For 11 crystals that contain potassium, the volume per atom and density were computed with PET-OMat-S in UPET. The table shows them. The mean atomic mass in the table is not a calculated result. It follows from the formula.

```
crystal,volume per atom (Å³),density (g/cm³),mean atomic mass (u)
K2IrMoO6 (P4/mmm),12.425,6.179,46.2
K2TaNbO6 (P4mm),13.369,5.565,44.8
KScZr2O6 (P4/mmm),13.753,4.377,36.2
Rb2KFeF6 (Fm-3m),18.384,3.431,38.0
K2PtC2 (P-3m1),24.595,4.015,59.5
K4PdPtC4 (P-3m1),24.629,3.411,50.6
KSn2Br5 (I4/mcm),33.889,4.141,84.5
K2SeBr6 (I4/mmm),34.156,3.439,70.7
KGaTe2 (I-42d),38.140,3.962,91.0
KLuTeSe (Pmm2),42.444,4.114,105.2
KSnI3 (cubic perovskite),49.071,3.645,107.7
```

The volume per atom is largest for KSnI3 (49.071 Å³) and smallest for K2IrMoO6 (12.425 Å³). As a tendency, a higher mean atomic mass goes with a larger volume per atom. Compare K2IrMoO6 with KScZr2O6: mean atomic mass 46.2 u against 36.2 u, volume per atom 12.425 Å³ against 13.753 Å³. The mean atomic mass of K2IrMoO6 is higher, and still its volume per atom is smaller.